For 15 crystals that contain tellurium I have put together the mean nearest-neighbour distances below. None of these numbers are measured. They come from vdW-DF-cx calculations run in SIESTA. The mean atomic mass column did not need any calculation, since it comes straight from the chemical formula.

\begin{tabular}{lrr}
\hline
crystal & mean nearest-neighbour distance (Å) & mean atomic mass (u) \\
\hline
AlCuTe2 (I-42d) & 2.6112 & 86.43 \\
AgBiTe2 (P4/mmm) & 3.0766 & 143.01 \\
Cd3TeSeS (Cm) & 2.6089 & 95.98 \\
Zn3Cd3Te2Se2S2 (Pm) & 2.4872 & 84.22 \\
Hf4Te3Se3S2 (P3m1) & 2.6933 & 116.48 \\
LiTaCu2Te4 (P-42m) & 2.6315 & 103.17 \\
NbMoTe2Se2 (P-6m2) & 2.6891 & 100.33 \\
Zn6Te5Se (P3m1) & 2.5912 & 92.44 \\
PtMoTeSe3 (P3m1) & 2.5962 & 109.26 \\
ZnTe (zinc blende) & 2.6674 & 96.49 \\
Ga2Ge3Te6 (R3m) & 2.8314 & 102.09 \\
Sn2TeSe (Pmn2\_1) & 2.9009 & 111.00 \\
WTe2 (R3m) & 2.7459 & 146.35 \\
GeBiSbTe4 (I-4m2) & 3.0276 & 130.54 \\
Zn5TeSeS3 (C222\_1) & 2.4104 & 62.97 \\
\hline
\end{tabular}

Of the crystals in the table, AgBiTe2 has the largest mean nearest-neighbour distance (3.0766 Å) and Zn5TeSeS3 the smallest mean nearest-neighbour distance (2.4104 Å). The mean atomic mass and the mean nearest-neighbour distance mostly move together in this table, with a higher mean atomic mass usually meaning a larger mean nearest-neighbour distance. The tendency does not hold for PtMoTeSe3 and ZnTe. Although PtMoTeSe3 has a higher mean atomic mass (109.26 u against 96.49 u), its mean nearest-neighbour distance (2.5962 Å) is smaller than that of ZnTe (2.6674 Å).